We collect here the ionisation energy and band gap of 10 films that contain silver. Each value was computed with HSE06@PBE using GPAW. The geometries used here come from an earlier relaxation with PBE.

\begin{tabular}{lrrrr}
\hline
crystal & crystal structure & film & ionisation energy (eV) & band gap (eV) \\
\hline
AgCl(001) & rock salt & 14.0 Å & 6.676 & 2.473 \\
GaAgSe2(110) & I-42d & 6.4 Å & 6.448 & 2.466 \\
AgGaS2(110) & I-42d & 6.1 Å & 6.812 & 2.939 \\
AlAgO2(11-20) & R-3m & 4.4 Å & 6.393 & 2.781 \\
AgIO4(110) & I-42m & 11.1 Å & 8.107 & 2.173 \\
SrAgSeF(100) & P4/nmm & 8.4 Å & 4.402 & 1.669 \\
BaAg2S2(11-20) & P-3m1 & 8.8 Å & 4.858 & 2.075 \\
NaAgSe(110) & – & 10 Å, Ag at the surface & 6.173 & 1.344 \\
Na2Ag4Te3(110) & – & 8 Å, Ag at the surface & 5.783 & 0.953 \\
LiAgF2(110) & I-42d & 5.5 Å & 7.656 & 4.005 \\
\hline
\end{tabular}

Crystals with a higher ionisation energy tend to have a larger band gap. AgIO4(110) runs against this tendency when compared with AlAgO2(11-20). Its ionisation energy is higher, with 8.107 eV as opposed to 6.393 eV. Its band gap, however, is smaller, with 2.173 eV as opposed to 2.781 eV. Across the table, the ionisation energy is highest for AgIO4(110) and lowest for SrAgSeF(100). The two values are 8.107 eV and 4.402 eV.